This table reports calculated volume per atom and Young's modulus for 6 crystals that contain oxygen. The calculations were made with MACE-MPA-0+D3(BJ) in MACE 0.3.16.

| crystal | structure | volume per atom (Å³) | Young's modulus (GPa) |
|---|---|---|---|
| P4S3O3 | C2 | 19.02 | 24.76 |
| MgZn5O6 | Cm | 12.10 | 109.12 |
| HfO2 | I4_1/amd | 14.05 | 125.04 |
| AlInCu2O4 | Pnnm | 11.98 | 139.65 |
| ScZn2Ga3O8 | R-3m | 11.00 | 184.96 |
| ZrAl2PbO6 | P4/mmm | 10.31 | 295.23 |

The Young's modulus ranges from 24.76 GPa for P4S3O3 to 295.23 GPa for ZrAl2PbO6. A higher Young's modulus usually goes with a smaller volume per atom in this table. HfO2 does not fit this tendency: its Young's modulus is higher than that of MgZn5O6 (125.04 GPa against 109.12 GPa), yet its volume per atom is larger (14.05 Å³ against 12.10 Å³).